This table holds the band gaps that I calculated for 6 crystals of space group P4/nmm that contain oxygen. The calculations were done with r2SCAN in the unnamed plane-wave code. For the structures, I used those obtained earlier by relaxation with PBE+D3(BJ). The mean atomic mass is not a result of the calculations. It follows directly from the formula.

```
crystal,band gap (eV),mean atomic mass (u)
LiBiSO,2.0,66.0
ZnSnO2,1.5,54.0
CuSnO2,0.0,53.6
LiLaSO,3.7,48.5
LiTlSO,0.0,64.8
CdSnO2,1.2,65.8
```

No clear connection between the mean atomic mass and the band gap shows up in these results. I obtain almost equal mean atomic masses for ZnSnO2 and CuSnO2, 54.0 u and 53.6 u, yet a band gap of 1.5 eV for ZnSnO2 and 0.0 eV for CuSnO2.